Table of point defects in crystals that contain oxygen with maximum gap near the Fermi level and maximum atomic spin moment

The table lists maximum gap near the Fermi level and maximum atomic spin moment for 10 point defects in crystals that contain oxygen. I calculated all values with TPSS in VASP. Before computing the values, I relaxed the structures with r2SCAN.

```
crystal   crystal structure                        defect  max. gap near the Fermi level (eV)  max. spin moment of an atom (μB)
GeO2                 rutile     N-doped, cell of 24 atoms                                1.16                               0.6
ScVO4                I4_1/a                        25% Pb                                2.19                               0.2
ZrO2               P4_2/nmc    Ta-doped, cell of 24 atoms                                3.88                               0.6
BaSnP2O8               C2/m                        25% Si                                3.94                               0.5
ZnSnO3                  R32  Sn vacancy, cell of 39 atoms                                1.33                               0.3
RbMgBO3            P6_3/mmc    Ge-doped, cell of 36 atoms                                2.43                               0.3
BeO                wurtzite                       6.25% P                                3.90                               0.3
K2TaSbO6             P4/mmm                       8.33% N                                0.37                               0.5
TiO2               P4_2/mnm  Ti vacancy, cell of 23 atoms                                1.49                               0.8
BaZrO3               I4/mcm                       8.33% N                                2.08                               0.5
```

The maximum gap near the Fermi level is largest for BaSnP2O8 with 25% Si, with 3.94 eV, and smallest for K2TaSbO6 with 8.33% N, with 0.37 eV. Sorting by maximum atomic spin moment gives no clear order in the maximum gap near the Fermi level.